This table covers 12 crystals of space group R-3 that contain oxygen. For each it gives formation energy, mean nearest-neighbour distance and band gap, as calculated with r2SCAN using VASP 6.6.1.

```
crystal      formation energy (eV/atom)  mean nearest-neighbour distance (Å)  band gap (eV)
CaSnB2O6                        -2.6597                               1.5468          4.715
BaZrB2O6                        -3.2064                               1.5898          4.817
Mg6TeSO12                       -2.3019                               1.8538          3.720
RbSn2Sb3O12                     -1.5390                               1.9524          2.381
CdGeO3                          -1.6617                               1.9541          2.228
NaLa2FeO6                       -2.7053                               1.9951          1.287
NaTaO3                          -2.8989                               2.0063          5.173
Ca2LaRuO6                       -2.6652                               2.0838          1.152
La2TiSnO6                       -3.0640                               2.1008          1.386
Sr2LaRuO6                       -2.6749                               2.1165          1.089
Ba2LaRuO6                       -2.7083                               2.1650          1.000
BaBiO3                          -2.0331                               2.2667          0.333
```

The band gap is largest for NaTaO3 (5.173 eV) and smallest for BaBiO3 (0.333 eV). Crystals with a larger band gap mostly have a smaller mean nearest-neighbour distance. Compare NaTaO3 and Mg6TeSO12. The band gap is larger for NaTaO3 (5.173 eV) than for Mg6TeSO12 (3.720 eV). The mean nearest-neighbour distance is larger for NaTaO3 (2.0063 Å) than for Mg6TeSO12 (1.8538 Å). The series Ca2LaRuO6 1.152 eV, Sr2LaRuO6 1.089 eV, Ba2LaRuO6 1.000 eV changes one element down a group. The band gap decreases with every step. Of these crystals, 5 contain lanthanum. Their mean band gap is 1.183 eV, against 3.338 eV for the others.